All values below come from PET-OMat-S calculations in UPET 0.3.1 and give the formation energy and mean nearest-neighbour distance of 10 crystals of space group P4/mmm that contain copper.

```
crystal,formation energy (eV/atom),mean nearest-neighbour distance (Å)
Nb2Cu,0.638,2.6114
Cu2Hg2N,0.413,2.2622
TiCu2W,0.159,2.6936
In2Cu,0.072,2.7783
Al2Cu,-0.039,2.5118
InCu2Au,-0.051,2.7740
NbAlCu2,-0.135,2.5921
AlCu3,-0.184,2.5988
Al4CoCu,-0.221,2.4531
Ti2AlCu,-0.241,2.7567
```

At the top in formation energy stands Nb2Cu with 0.638 eV/atom, at the bottom Ti2AlCu with −0.241 eV/atom. Knowing the mean nearest-neighbour distance of a crystal here says little about its formation energy. The mean nearest-neighbour distance hardly separates Nb2Cu (2.6114 Å) from NbAlCu2 (2.5921 Å), yet the formation energy does: 0.638 eV/atom for the first, −0.135 eV/atom for the second.